### Films with (100) faces: calculated net spin moment per atom and density of states near the Fermi level

The net spin moment per atom and density of states near the Fermi level of 16 films with (100) faces are tabulated below. I obtained them from calculations with LDA, carried out in CP2K 2026.2. I did not relax the structures in this step. They had been relaxed with PBEsol beforehand.

| crystal | crystal structure | film | net moment per atom (μB) | DOS within 0.2 eV of the Fermi level (states/eV per atom) |
|---|---|---|---|---|
| Mn2Fe3(100) | C2/m | 5.7 Å | 2.350 | 1.4 |
| FeCo(100) | Cmmm | 7.0 Å | 2.267 | 1.1 |
| FeNi(100) | C2/m | 4.1 Å | 1.784 | 1.2 |
| Mn2CuSn(100) | Ama2 | 8.6 Å | 1.525 | 0.8 |
| Cr2SbAs(100) | Pmn2_1 | 7.3 Å | 1.416 | 0.7 |
| MnGaNi2(100) | I4/mmm | 3.7 Å | 1.139 | 0.6 |
| MnP(100) | Pnma | 10.3 Å | 0.877 | 0.7 |
| MgMnGe(100) | P4/nmm | 9.6 Å | 0.831 | 0.7 |
| MnAlGe(100) | P4/nmm | 9.6 Å | 0.798 | 0.6 |
| CrO2(100) | P4_2/mnm | 8.8 Å | 0.667 | 0.4 |
| AlFe2B2(100) | Cmmm | 5.8 Å | 0.583 | 0.8 |
| VO2(100) | – | 11 Å, O at the surface | 0.314 | 0.5 |
| Ni2Ag3(100) | C2/m | 3.8 Å | 0.203 | 1.3 |
| ZrCoNiSi2(100) | I-4m2 | 3.7 Å | 0.000 | 0.7 |
| TiAl2Cu3(100) | – | 11 Å, Ti at the surface | 0.000 | 1.0 |
| CaCo2P2(100) | I4/mmm | 3.8 Å | 0.000 | 0.9 |

There is no consistent pattern linking net spin moment per atom to density of states near the Fermi level among these entries. Taking only the 4 crystals that contain iron, I get a mean net spin moment per atom of 1.746 μB, compared with 0.647 μB for all other entries.